For 9 crystals of space group P4mm, the table gives the minimum direct gaps. The calculations used PBEsol as implemented in FLEUR MaX-R8.1. The mean atomic mass needs no calculation. It follows from the formula.

| crystal | minimum direct gap (eV) | mean atomic mass (u) |
|---|---|---|
| CsRbICl | 4.11 | 95.2 |
| SrHfO3 | 3.90 | 62.8 |
| MgZnO2 | 2.89 | 30.4 |
| LiNbO3 | 2.62 | 29.6 |
| PbZrO3 | 2.59 | 69.3 |
| BaSrTi2O6 | 2.20 | 41.7 |
| CaSnO2 | 1.81 | 47.7 |
| SrSnO2 | 1.42 | 59.6 |
| BaSnO2 | 1.27 | 72.0 |

At 4.11 eV, the minimum direct gap of CsRbICl is the largest in the set. The minimum direct gap of BaSnO2 is the smallest, at 1.27 eV. The minimum direct gap shows no clear trend with the mean atomic mass. For the 3 crystals that contain tin, the mean minimum direct gap is 1.50 eV, against 3.05 eV for the rest. In the series CaSnO2 1.81 eV, SrSnO2 1.42 eV, BaSnO2 1.27 eV, the minimum direct gap decreases at every step.